Calculated density and mean nearest-neighbour distance of crystals that contain silicon

Below are 12 crystals that contain silicon with their density and mean nearest-neighbour distance, calculated with PBEsol using Quantum ESPRESSO. The mean atomic mass is not a calculated result. It follows from the formula.

```
crystal      structure  density (g/cm³)  mean atomic mass (u)  mean nearest-neighbour distance (Å)
PdPtSi2         Pmn2_1             10.1                 89.42                               2.4241
Ru5Si3            Pbam              9.6                 73.70                               2.4191
WSiC2              R3m              8.5                 58.99                               1.9258
La4Mn3FeSi4      I-42m              6.3                 74.05                               2.5712
TiPdSi2         Pmn2_1              6.2                 52.61                               2.5288
Ti2SiSnO8        I-4m2              4.8                 30.88                               1.8088
SiGe3             Imm2              4.6                 61.49                               2.4065
SnSiO4              P2              4.2                 35.13                               1.7199
SiGe              Ama2              3.9                 50.36                               2.3758
TiSi5N8            I-4              3.5                 21.45                               1.7521
BeSiN2          Pna2_1              3.2                 16.28                               1.7461
Na2BeSiO4           Pc              2.8                 18.38                               1.8069
```

PdPtSi2 has the highest density in the table, at 10.1 g/cm³. Na2BeSiO4 has the lowest density, at 2.8 g/cm³. On the whole, the mean atomic mass and the density rise together, though not in every case. SiGe3 and TiPdSi2 run the other way. The mean atomic mass of SiGe3, at 61.49 u, is higher than the 52.61 u of TiPdSi2, yet the density of SiGe3 is lower, at 4.6 g/cm³ against 6.2 g/cm³. SiGe3 is the less dense of the two although its atoms are heavier. The reason is that they take up more room, 22.0 Å³ per atom against 14.1 Å³ for TiPdSi2.